# Table of Young's modulus, Debye temperature and elastic constant C33 for crystals that contain indium

This table gathers calculated Young's modulus, Debye temperature and elastic constant C33 for 7 crystals that contain indium. The calculations were done in UPET 0.3.1 with PET-OMAD-S.

| crystal | structure | Young's modulus (GPa) | elastic Debye temperature (K) | C33 (GPa) |
|---|---|---|---|---|
| InB3P4 | I-42m | 206.8 | 627.40 | 210.6 |
| Al2GaIn3N6 | P3m1 | 176.8 | 480.38 | 328.9 |
| In3Os | P4_2/mnm | 148.2 | 285.09 | 137.6 |
| AlIn2SbP2 | P3m1 | 63.9 | 256.22 | 117.7 |
| InCuAu2Sn | P3m1 | 40.4 | 137.72 | 136.6 |
| InTlS2 | I4/mcm | 36.0 | 167.33 | 94.8 |
| InAgSn | P3m1 | 32.2 | 139.66 | 92.1 |

Crystals with a higher elastic constant C33 mostly have a higher Young's modulus as well. Not every pair fits. Al2GaIn3N6 has an elastic constant C33 of 328.9 GPa and InB3P4 one of 210.6 GPa, so the elastic constant C33 of Al2GaIn3N6 is higher, but the Young's modulus of Al2GaIn3N6 is lower: 176.8 GPa, compared with 206.8 GPa for InB3P4.

Not every crystal in this set is necessarily one that can be made. Calculations like these do not settle that question, and some of the entries exist only on paper.